Crystals that contain palladium: net spin moments per atom

For this exercise I calculated the net spin moments per atom of 17 crystals that contain palladium with PBE, running VASP 6.6.1, and collected the results in the table below. Only the mean atomic mass is not a calculated result here. The formula determines it.

| crystal | structure | net moment per atom (μB) | mean atomic mass (u) |
|---|---|---|---|
| V10Pd4Ru | P4_2/mnm | 0.00 | 69.1 |
| Co9Pd | Amm2 | 1.52 | 63.7 |
| Ni3Cu2Pd5C2 | F-43m | 0.14 | 71.6 |
| Ba2Al4CoPd4 | Cmce | 0.00 | 78.8 |
| CrCuPdAs | I4_1/amd | 0.69 | 74.2 |
| V3Pd2Ir | Pmma | 0.02 | 93.0 |
| Cr2PdB | I-4 | 0.00 | 55.3 |
| Co2Pd2SiGe | P-6m2 | 0.38 | 71.9 |
| NiPd5 | P-3m1 | 0.39 | 98.5 |
| Co5Pd3 | P-6m2 | 1.19 | 76.7 |
| Cr6Be15Pd8 | I-42m | 0.00 | 44.8 |
| Cr8PdSi2Sb4 | I-42m | 0.73 | 71.0 |
| Mn3Pd5Sn2 | R-3m | 1.28 | 93.4 |
| Cr8PdGe2Sb4 | I-42m | 0.80 | 77.0 |
| CaCoPdAs2 | I-4m2 | 0.00 | 71.1 |
| Ta2V2Pd9Rh3 | P-6m2 | 0.09 | 108.1 |
| Co5Pd2 | R-3m | 1.32 | 72.5 |

I find no clear connection between mean atomic mass and net spin moment per atom among these crystals. With mean atomic mass values of 71.1 u and 72.5 u, CaCoPdAs2 and Co5Pd2 are hard to tell apart by mean atomic mass. Their net spin moment per atom separates them clearly, 0.00 μB against 1.32 μB.